### Table of band gaps for crystals that contain aluminium

Calculations with LDA in CP2K 2026.2 provided the band gaps of the 11 crystals that contain aluminium listed here. The structures used here had been relaxed with PBE in a previous step. The column with the mean atomic mass follows from the formula alone.

```
crystal             mean atomic mass (u)  band gap (eV)
ScAlO3 (C2/m)                         24            3.9
Al3GaO6 (R-3)                         25            4.4
Al7InN8 (P3m1)                        26            3.1
ScAlGa4N6 (P3m1)                      36            2.1
AlNi (P2_13)                          43            0.0
AlCu (C2/m)                           45            0.0
AlIn3O6 (R3)                          47            1.4
LaAl2BiO6 (P4/mmm)                    50            2.6
CrAlFeSb (P2_1)                       64            0.0
AlGa2As3 (P3m1)                       65            0.3
Al2Ga2SbAs3 (R3m)                     67            0.0
```

In general, the mean atomic mass is lower where the band gap is larger. LaAl2BiO6 does not follow this tendency: its band gap is larger than that of AlNi (2.6 eV compared with 0.0 eV), yet its mean atomic mass is higher (50 u compared with 43 u). Crystals that contain oxygen, 4 in this table, reach a mean band gap of 3.1 eV. The remaining crystals have a mean of 0.8 eV.

Band gaps calculated with LDA are usually smaller than measured ones.